I used Elk with LDA to calculate the band gaps of 9 crystals of space group P6_3/mmc that contain sulfur. The table collects the results. The crystal structures come from an earlier relaxation with PBEsol. Unlike the other columns, the mean atomic mass comes from the formula, not from the calculations.

```
crystal  band gap (eV)  mean atomic mass (u)
SrSnS3            0.00                  60.5
Sn2SN2            0.00                  59.5
HgS               0.00                 116.3
Zr2SN2            0.52                  48.5
NaNbS2            0.53                  45.0
Hf2SN2            0.76                  83.4
LiS               0.89                  19.5
NaS               1.10                  27.5
KS                1.42                  35.6
```

In most pairs of crystals, the one with the higher mean atomic mass has the smaller band gap. I note Hf2SN2 and Sn2SN2 as one departure from the rule. The mean atomic mass of Hf2SN2 (83.4 u) is higher than that of Sn2SN2 (59.5 u), and still its band gap, 0.76 eV, is larger than 0.00 eV.

The same break occurs between KS and LiS, too. In my data KS has a mean atomic mass of 35.6 u and LiS one of 19.5 u, so the mean atomic mass of KS is higher. Even so, the band gap of KS comes out at 1.42 eV, which is larger than the 0.89 eV of LiS. One element changes down its group in LiS 0.89 eV, NaS 1.10 eV, KS 1.42 eV, and each time the band gap goes up.